Formation energy, net spin moment per atom and degree of spin polarisation near the Fermi level in a set of crystals that contain iron

Here we have calculated the formation energy, net spin moment per atom and degree of spin polarisation near the Fermi level for 10 crystals that contain iron, using PBEsol as the method and GPAW as the program, and collected the results in a table.

```
crystal	structure	formation energy (eV/atom)	net moment per atom (μB)	degree of spin polarisation (%)
GaIn2FeS6	P-6m2	-0.464	0.26	79.6
MnFe2PtB4	Pm	-0.298	0.44	71.7
FeRhGe	P-62m	-0.221	0.96	61.3
Fe2Ni5Pd	Pmmm	-0.061	1.18	59.3
FeNi2Pt	Imma	-0.115	1.16	59.1
Fe2Co3Pt3	Fmmm	-0.106	1.48	52.6
FeBiSe3	R3m	-0.054	0.56	48.5
GaFe	P2_13	-0.119	0.92	37.6
Mn2Fe5Co	Amm2	0.072	1.85	36.1
Fe3PtSiS2	R-3m	-0.126	0.82	31.1
```

There is a clear trend between the net spin moment per atom and the formation energy. On the whole, the crystals with a larger net spin moment per atom also show a higher formation energy. Not every pair follows the trend, however. FeRhGe has a larger net spin moment per atom than FeBiSe3, with 0.96 μB compared with 0.56 μB, but its formation energy of −0.221 eV/atom is lower than the −0.054 eV/atom of FeBiSe3. If we sort the table by formation energy, Mn2Fe5Co comes out on top with 0.072 eV/atom, and GaIn2FeS6 sits at the bottom with −0.464 eV/atom.